# Computed values: band gaps of crystals that contain silicon

This table holds calculated band gaps for 10 crystals that contain silicon. The method was PBEsol, run in GPAW. Structural relaxation was done first, with r2SCAN, not with the method used for the values here. The mean atomic mass is not a calculated result. It follows directly from the formula.

| crystal | structure | mean atomic mass (u) | band gap (eV) |
|---|---|---|---|
| SiO2 | Fd-3m | 20.03 | 6.6 |
| SiGeO4 | P-6m2 | 27.45 | 4.3 |
| Mg3Ti2ZnSi2O12 | P1 | 24.11 | 3.4 |
| SiGeO4 | Pnc2 | 27.45 | 3.2 |
| Mg3ZnSi2Sn2O12 | P1 | 31.19 | 2.2 |
| Zr3Si | P4_2/n | 75.44 | 0.0 |
| ZrSi2Ge2C | Imm2 | 50.78 | 0.0 |
| Si5Ge6Sn | P3m1 | 57.91 | 0.0 |
| Ti2VWSi4 | Pmmm | 55.36 | 0.0 |
| VWSiC | Pmm2 | 68.72 | 0.0 |

Compare the mean atomic mass with the band gap. In most cases the crystal whose mean atomic mass is higher has the smaller band gap. Compare SiGeO4 (P-6m2) and Mg3Ti2ZnSi2O12. SiGeO4 (P-6m2) has the higher mean atomic mass, 27.45 u against 24.11 u. But its band gap, 4.3 eV, is larger than the 3.4 eV of Mg3Ti2ZnSi2O12. 5 crystals in the table contain oxygen. Their mean band gap is 3.9 eV. The rest average 0.0 eV.